The volumes per atom given below for 8 crystals of two elements were obtained from optB88-vdW calculations performed with VASP 6.6.1. The mean atomic mass listed in the table is not a calculated quantity but follows directly from the chemical formula.

```
crystal    structure  volume per atom (Å³)  mean atomic mass (u)
MgO2            Pa-3                  9.56                    19
TiO          WC type                  9.72                    32
RhO2        fluorite                  9.83                    45
TiCo3     Cu3Au type                 11.30                    56
BAs      zinc blende                 14.04                    43
BaO2          I4/mmm                 17.00                    56
GaSb     zinc blende                 29.84                    96
CsMg3           Pmm2                 37.32                    51
```

The volume per atom ranges from 9.56 Å³ for MgO2 to 37.32 Å³ for CsMg3. Crystals with a larger volume per atom generally also have a higher mean atomic mass, although the trend is not without exceptions. CsMg3 and TiCo3 depart from this trend: CsMg3 has the larger volume per atom (37.32 Å³ against 11.30 Å³), yet its mean atomic mass is lower (51 u against 56 u). The mean volume per atom is 11.53 Å³ for the 4 crystals that contain oxygen and 23.12 Å³ for those that do not.